For 6 films that contain silicon, the band gap and ionisation energy were calculated with rVV10, using VASP 6.6.1, and the results are collected in the following table. The calculations use structures that had previously been relaxed with PBEsol.

```
crystal          crystal structure                    film  band gap (eV)  ionisation energy (eV)
SiO2(110)                   rutile                  14.8 Å          3.789                    8.00
In2Si2O7(110)                 C2/m                  15.6 Å          2.251                    7.41
CdCu2SiTe4(100)              I-42m                  15.2 Å          0.585                    5.27
SiGeSn(010)                     Cm         6.2 Å, H-capped          1.353                    4.84
SiGe5C6(10-10)                P31m                  14.3 Å          0.338                    4.59
Ti2SiO3(11-20)                   –  8 Å, Si at the surface          0.386                    4.28
```

- On the whole, the crystals with the higher ionisation energy are also those with the larger band gap.
- An exception is CdCu2SiTe4(100). Its ionisation energy of 5.27 eV exceeds the 4.84 eV of SiGeSn(010), but its band gap, 0.585 eV, is smaller than that of SiGeSn(010), 1.353 eV.
- The largest band gap is found for SiO2(110) and the smallest for SiGe5C6(10-10).